Using UPET with PET-MAD-S 1.6+D3(BJ), I calculated the distance to the site's neighbours and change in volume per atom of 17 point defects in crystals that contain oxygen, and these are the values.

| crystal | crystal structure | defect | mean distance to neighbours (Å) | change in volume (%) |
|---|---|---|---|---|
| RbCOF3 | P2_1/c | Cs-doped, cell of 48 atoms | 3.262 | 2.25 |
| ZnGa2O4 | spinel | Cd-doped, cell of 56 atoms | 2.107 | 1.31 |
| ZnCdO2 | Cm | 16.7% Ga | 1.868 | -3.47 |
| SrZrO3 | Pnma | Ba-doped, cell of 40 atoms | 2.798 | 0.97 |
| GaInO3 | P6_3/mmc | Ge-doped, cell of 30 atoms | 1.849 | -0.14 |
| Ta2O5 | Pmmn | 25% Sb | 1.976 | -0.36 |
| AlInO3 | R3m | 25% Ge | 1.937 | -3.93 |
| LiGaPb2O6 | P-31m | V-doped, cell of 30 atoms | 1.979 | -1.92 |
| InGaZnO4 | R3m | 14.3% Si | 1.753 | -0.98 |
| AlAgO2 | P6_3/mmc | In-doped, cell of 32 atoms | 2.093 | 4.18 |
| Ba2TiSnO6 | Fm-3m | Pb-doped, cell of 40 atoms | 2.145 | 1.49 |
| CdO | wurtzite | In-doped, −1% biaxial strain in the (0001) plane, cell of 36 atoms | 2.071 | -0.22 |
| In2O3 | Pbcn | 6.25% Ga | 2.053 | -1.58 |
| SnO2 | rutile | 6.25% F, +3% biaxial strain in the (001) plane | 2.236 | 0.75 |
| ZrHfTi2O8 | Cm | 25% Pd | 2.005 | 0.73 |
| Li2AlGaO4 | C222_1 | Cd-doped, cell of 32 atoms | 2.195 | 3.81 |
| YNbO4 | P2/c | Pb-doped, cell of 24 atoms | 2.395 | 1.06 |

Of all entries, In-doped AlAgO2 shows the largest change in volume per atom, at 4.18 %, while the smallest change in volume per atom belongs to AlInO3 with 25% Ge, at -3.93 %. The change in volume per atom and the distance to the site's neighbours tend to go together: a larger change in volume per atom mostly comes with a larger distance to the site's neighbours. An exception to this tendency: In-doped AlAgO2 has a change in volume per atom of 4.18 %, above the 0.97 % of Ba-doped SrZrO3, but its distance to the site's neighbours (2.093 Å) is smaller than that of Ba-doped SrZrO3 (2.798 Å). For the 4 crystals that contain indium, the change in volume per atom averages -1.66 %, while the others average 0.81 %.